## Calculated band gap and refractive index of crystals of four elements

The table lists the band gap and refractive index of 8 crystals of four elements, calculated with PBE in Quantum ESPRESSO. Unlike the other columns, the mean atomic mass comes directly from the formula.

```
crystal,structure,band gap (eV),mean atomic mass (u),long-wavelength refractive index
CsRbHfF6,P3m1,7.1,57,1.5
CsTlSnF6,P3m1,4.9,63,1.5
CsRbCd2F6,Fm-3m,3.2,56,1.6
Ba2IBrF2,P4mm,4.4,87,1.8
Ba3ZrSn2O9,P4/mmm,1.2,59,2.2
ScNbN2O,Cmmm,1.2,36,2.6
HfTiPb2O6,I4mm,2.3,74,2.6
K4Ag2SbAs,Amm2,1.1,71,2.7
```

Crystals that contain fluorine (4 of them) have an average refractive index of 1.6, and the others one of 2.5. Where the refractive index is higher, the band gap is mostly smaller. The tendency does not hold for HfTiPb2O6 and Ba3ZrSn2O9. Although HfTiPb2O6 has the higher refractive index of the two (2.6, 2.2), its band gap of 2.3 eV is larger than the 1.2 eV of Ba3ZrSn2O9.